Calculations with SevenNet-l3i5 in SevenNet give the lattice parameter a and density of the 10 crystals of the Cu3Au type listed in the table below. Unlike the other columns, the mean atomic mass is not calculated but follows from the formula alone.

| crystal | a (Å) | mean atomic mass (u) | density (g/cm³) |
|---|---|---|---|
| PdPt3 | 3.97 | 173 | 18.372 |
| TiNi3 | 3.61 | 56 | 7.928 |
| CaPb3 | 4.98 | 165 | 8.907 |
| TiPt3 | 3.95 | 158 | 17.042 |
| MnCo3 | 3.48 | 58 | 9.124 |
| NbZn3 | 3.95 | 72 | 7.797 |
| Sr3Ca | 5.90 | 76 | 2.454 |
| CaSn3 | 4.78 | 99 | 6.030 |
| VZn3 | 3.83 | 62 | 7.288 |
| Pd3Ir | 3.93 | 128 | 13.968 |

Of all the crystals in the table, Sr3Ca has the largest lattice parameter a, 5.90 Å, and MnCo3 the smallest, 3.48 Å. Crystals with a higher mean atomic mass tend to have a larger lattice parameter a as well, though the rule is not without exceptions.

Compare PdPt3 with Sr3Ca. The mean atomic mass is 173 u for PdPt3 and 76 u for Sr3Ca, so that of PdPt3 is higher. Even so, the lattice parameter a of PdPt3, 3.97 Å, is smaller than that of Sr3Ca, 5.90 Å. TiPt3 and CaSn3 also do not follow the tendency. With 158 u, the mean atomic mass of TiPt3 is higher than the 99 u of CaSn3, while the lattice parameter a of TiPt3, 3.95 Å, is smaller than that of CaSn3, 4.78 Å. If we separate the 3 crystals that contain calcium from the rest, the mean lattice parameter a is 5.22 Å in the first group and 3.82 Å in the second.